## The formation energy and volume per atom of crystals of three elements

Using UPET and PET-OMAD-S, we calculated the formation energy and volume per atom for 10 crystals of three elements, and the table shows the results. The average atomic mass comes from the chemical formula rather than from the calculations.

| crystal | formation energy (eV/atom) | mean atomic mass (u) | volume per atom (Å³) |
|---|---|---|---|
| Sc3InN4 (I4/mmm) | -1.489 | 38.21 | 11.51 |
| Be5SeS4 (I-4m2) | -1.046 | 25.23 | 14.69 |
| ZrHfC2 (P4/mmm) | -0.969 | 73.43 | 12.49 |
| InAgI2 (I4/mcm) | -0.415 | 119.12 | 31.27 |
| MgAgAs (half-Heusler) | -0.225 | 69.03 | 19.85 |
| Hg4Se3S (P3m1) | -0.193 | 133.92 | 27.91 |
| GaIn3N4 (P6_3mc) | -0.147 | 58.78 | 14.40 |
| Al2PdSi2 (P-3m1) | -0.071 | 43.31 | 16.77 |
| InIrBi (half-Heusler) | -0.039 | 172.01 | 22.71 |
| SiSnC2 (P3m1) | 0.408 | 42.70 | 13.08 |

The mean atomic mass generally follows the volume per atom. Crystals with a larger volume per atom mostly show a higher mean atomic mass, even if not all of them do. The trend does not hold for Be5SeS4 and ZrHfC2. With 14.69 Å³ against 12.49 Å³, Be5SeS4 is the one whose volume per atom is larger, but its mean atomic mass is lower (25.23 u against 73.43 u). InAgI2 has the largest volume per atom in the table, at 31.27 Å³, and Sc3InN4 the smallest, at 11.51 Å³.